Computed values of volume per atom, density and density of states near the Fermi level for crystals that contain aluminium

In the following table I have gathered the volume per atom, density and density of states near the Fermi level of 21 crystals that contain aluminium, which were obtained from PBE+D3(BJ) calculations carried out in GPAW.

```
crystal         structure  volume per atom (Å³)  density (g/cm³)  DOS within 0.2 eV of the Fermi level (states/eV per atom)
VAlTe4              P-6m2                  25.0            6.507                                                       0.54
NbAlAs2Cl2           P2/m                  20.0            4.702                                                       0.48
Al2Pb              I4/mmm                  21.5            6.732                                                       0.47
VAlSe4               P2/m                  20.2            5.394                                                       0.45
TiAl2PbO6           P-3m1                  11.4            5.917                                                       0.42
AlSn              WC type                  24.3            4.985                                                       0.40
Al3Cu          Cu3Au type                  14.5            4.123                                                       0.35
Al2Te3              P-3m1                  26.5            5.483                                                       0.34
Al3Cu               P-3m1                  14.5            4.136                                                       0.34
Al2Au        antifluorite                  18.0            7.716                                                       0.30
Al3Cu              P4/mmm                  14.4            4.152                                                       0.29
AlIn3Bi2Sb2          Fmm2                  27.6            7.769                                                       0.28
Al2Cu        antifluorite                  15.6            4.179                                                       0.28
BaAl4              I4/mmm                  22.9            3.562                                                       0.27
SrAl4              I4/mmm                  21.6            3.007                                                       0.25
Al4As2PN             Pmm2                  19.9            3.152                                                       0.20
Al2BiSb              P4mm                  26.6            6.010                                                       0.19
Al4Te3Se3            P2/m                  24.0            5.037                                                       0.18
Al2AsN             P4/mmm                  13.5            4.383                                                       0.18
Al2SnPbO6           P-3m1                  12.2            6.462                                                       0.11
AlCuBi2Se5           P3m1                  23.8            7.013                                                       0.08
```

There is no clear link between the density of states near the Fermi level and the density in the data collected here. The 3 crystals that contain bismuth have a mean density of states near the Fermi level of 0.18 states/eV per atom, compared with 0.33 states/eV per atom for the rest.